### Volume per atom and net spin moment per atom of crystals of space group P4/mmm

Using VASP and PBE, we calculated the volume per atom and net spin moment per atom of 14 crystals of space group P4/mmm, and the table that follows lists them for each crystal.

| crystal | volume per atom (Å³) | net moment per atom (μB) |
|---|---|---|
| V2MnSnC | 13.21 | 0.000 |
| AlNiBi2O6 | 11.05 | 0.021 |
| Sr2TaVO6 | 12.79 | 0.198 |
| Y2TiMnO6 | 11.38 | 0.269 |
| AgRh | 15.92 | 0.390 |
| KTi2FeO6 | 11.60 | 0.500 |
| SrCaCo2O4 | 12.53 | 0.512 |
| Mn4Al3B2 | 10.68 | 0.531 |
| Cd2Co6CN | 11.39 | 0.592 |
| Y2MnFeO6 | 10.91 | 0.600 |
| MnAl2W | 14.49 | 0.628 |
| Mn2FeSnC | 11.71 | 0.649 |
| ZrCrN2 | 10.90 | 0.734 |
| FePd | 13.83 | 1.644 |

The net spin moment per atom and the volume per atom do not appear to be related in any clear way for these crystals. The volume per atom is largest for AgRh, at 15.92 Å³, and smallest for Mn4Al3B2, at 10.68 Å³.

Calculations of this kind do not show whether all of these crystals can actually be made, and some of them exist only on paper.